# Results for crystals of space group I-4m2 that contain nitrogen: lattice parameter c and formation energy

For 7 crystals of space group I-4m2 that contain nitrogen, the lattice parameter c and formation energy given here were obtained from calculations with LDA, performed in ABINIT 10.8.3.

```
crystal    c (Å)  formation energy (eV/atom)
In3As2N   16.750                       -0.04
In3P2N    16.392                       -0.09
Al2GaN3   13.083                       -1.45
Al3As2N   15.052                       -0.60
Al2InP2N  14.955                       -0.57
ScAl2N3   13.548                       -1.74
Al2InN3   13.611                       -1.19
```

Of all the entries, In3As2N shows the highest formation energy (-0.04 eV/atom), while ScAl2N3 shows the lowest formation energy (-1.74 eV/atom). The lattice parameter c and the formation energy vary largely in the same direction: a larger lattice parameter c usually coincides with a higher formation energy. One deviation concerns Al3As2N and Al2InP2N. The lattice parameter c is larger for Al3As2N, at 15.052 Å against 14.955 Å, but the formation energy of Al3As2N, -0.60 eV/atom, is lower than that of Al2InP2N, -0.57 eV/atom. Among the crystals in the table, 4 contain indium. Their mean formation energy is -0.47 eV/atom, compared with -1.26 eV/atom for the remainder.